**A table of surface energy and minimum direct gap for films with (010) faces**

This table shows the surface energy and minimum direct gap of 12 films with (010) faces. None of the values is measured: all were calculated in the unnamed code with HSE06.

| crystal | crystal structure | film | surface energy (J/m²) | minimum direct gap (eV) |
|---|---|---|---|---|
| Ba2ZnAsN(010) | P2_1/m | 6.2 Å | 0.8 | 0.8 |
| HfO2(010) | Pnma | 4.9 Å | 0.9 | 6.4 |
| SrS3(010) | Aea2 | 12.1 Å | 0.3 | 2.2 |
| CdSiN2(010) | Pna2_1 | 13.3 Å | 1.8 | 3.0 |
| Li2O(010) | Pnma | 9.3 Å | 0.8 | 3.8 |
| NbGaO4(010) | P2/c | 16.7 Å | 1.1 | 4.5 |
| La2SeNF(010) | C2/m | 8.1 Å | 0.8 | 2.6 |
| SrZnO2(010) | Pnma | 6.6 Å | 0.9 | 3.1 |
| MgHgS2(010) | Cm | 6.2 Å | 0.4 | 2.8 |
| SrAgBiSe3(010) | P2_1/m | 8.4 Å | 0.4 | 2.1 |
| Ag2SiTe3(010) | Cmc2_1 | 11.4 Å | 0.2 | 1.6 |
| SrCa4O5(010) | C2/m | 3.4 Å | 1.2 | 3.3 |

If we compare the minimum direct gap with the surface energy, we see a general tendency for a larger minimum direct gap to come with a higher surface energy. An exception is HfO2(010). Its minimum direct gap (6.4 eV) is larger than that of CdSiN2(010) (3.0 eV), while its surface energy (0.9 J/m²) is lower than that of CdSiN2(010) (1.8 J/m²). If we take the 3 crystals that contain nitrogen, their mean surface energy is 1.1 J/m². For the remaining crystals it is 0.7 J/m². Of all the crystals listed, CdSiN2(010) has the highest surface energy, at 1.8 J/m². The lowest surface energy belongs to Ag2SiTe3(010), at 0.2 J/m².